Using VASP, the maximum gap near the Fermi level, maximum atomic spin moment and distance to the site's neighbours were calculated at the PBE level for 10 point defects in crystals that contain oxygen, and the values are summarised in the following table.

```
crystal  crystal structure                                          defect  max. gap near the Fermi level (eV)  max. spin moment of an atom (μB)  mean distance to neighbours (Å)
Al3GaO6                 R3                      Pb-doped, cell of 40 atoms                                 2.0                              0.27                            2.290
MgO2                  Pa-3                                        6.25% Cl                                 1.3                              0.55                            2.165
Y2Hf2O7              Fd-3m                      In-doped, cell of 44 atoms                                 3.3                              0.10                            2.160
AlBi3O6                 R3                      Sn-doped, cell of 30 atoms                                 1.1                              0.27                            2.129
ZrHfO4               P-4m2                      Sb-doped, cell of 24 atoms                                 2.0                              0.24                            2.103
SnSiO4                Cmmm  3.12% N, +3% biaxial strain in the (010) plane                                 1.1                              0.58                            2.081
MgZn2O3               P3m1                                         16.7% N                                 0.3                              0.60                            2.038
Na3CoO3              I-43m                      Sn-doped, cell of 28 atoms                                 0.6                              2.68                            2.023
MgZnO2              Pmn2_1                      Fe-doped, cell of 32 atoms                                 1.0                              3.53                            2.008
Zn3BeO4                 Cm                                        16.7% Cu                                 0.6                              0.55                            1.987
```

Crystals with a larger distance to the site's neighbours generally have a larger maximum gap near the Fermi level as well. This tendency is not without exceptions. MgZn2O3 with 16.7% N has a larger distance to the site's neighbours than Fe-doped MgZnO2 (2.038 Å against 2.008 Å), yet its maximum gap near the Fermi level is smaller (0.3 eV against 1.0 eV).

Of the crystals in the table, 3 contain zinc. Their mean distance to the site's neighbours is 2.011 Å, whereas the remaining crystals average 2.136 Å. Although their distances to the site's neighbours are nearly equal, at 2.165 Å for MgO2 with 6.25% Cl and 2.160 Å for In-doped Y2Hf2O7, the two crystals differ markedly in maximum gap near the Fermi level: 1.3 eV against 3.3 eV.